## Calculated lattice parameter a and density for crystals with the half-Heusler structure that contain antimony

The table lists the lattice parameter a and density of 15 crystals with the half-Heusler structure that contain antimony, calculated with SevenNet-0 in SevenNet 0.13.0. The mean atomic mass column is derived from the formula, not computed.

| crystal | a (Å) | density (g/cm³) | mean atomic mass (u) |
|---|---|---|---|
| ScNiSb | 6.125 | 6.516 | 75.14 |
| TiFeSb | 5.911 | 7.252 | 75.16 |
| MnNiSb | 5.922 | 7.527 | 78.46 |
| MnCoSb | 5.975 | 7.337 | 78.54 |
| NbFeSb | 5.978 | 8.410 | 90.17 |
| ScPdSb | 6.370 | 7.019 | 91.05 |
| MnRhSb | 6.106 | 8.158 | 93.20 |
| MgPtSb | 6.355 | 8.829 | 113.72 |
| LuNiSb | 6.269 | 9.582 | 118.47 |
| HfCoSb | 6.302 | 9.530 | 119.73 |
| ScPtSb | 6.382 | 9.243 | 120.60 |
| HfCuSb | 6.506 | 8.775 | 121.27 |
| HfZnSb | 6.656 | 8.235 | 121.88 |
| HfRuSb | 6.381 | 10.259 | 133.77 |
| YPtSb | 6.626 | 9.262 | 135.25 |

In most cases, a crystal with a higher density also has a higher mean atomic mass. Compare LuNiSb and HfZnSb: the density of LuNiSb is higher (9.582 g/cm³ against 8.235 g/cm³), but its mean atomic mass is lower (118.47 u against 121.88 u). The lower density of HfZnSb comes from its larger volume per atom: 24.6 Å³, against 20.5 Å³ for LuNiSb. This outweighs its heavier atoms. A further exception: with 7.527 g/cm³ against 7.019 g/cm³, MnNiSb has a higher density than ScPdSb, yet a lower mean atomic mass (78.46 u against 91.05 u). ScPdSb has the heavier atoms, yet it is less dense than MnNiSb. Each atom occupies 21.5 Å³, against 17.3 Å³ in MnNiSb, and that difference in volume decides the density.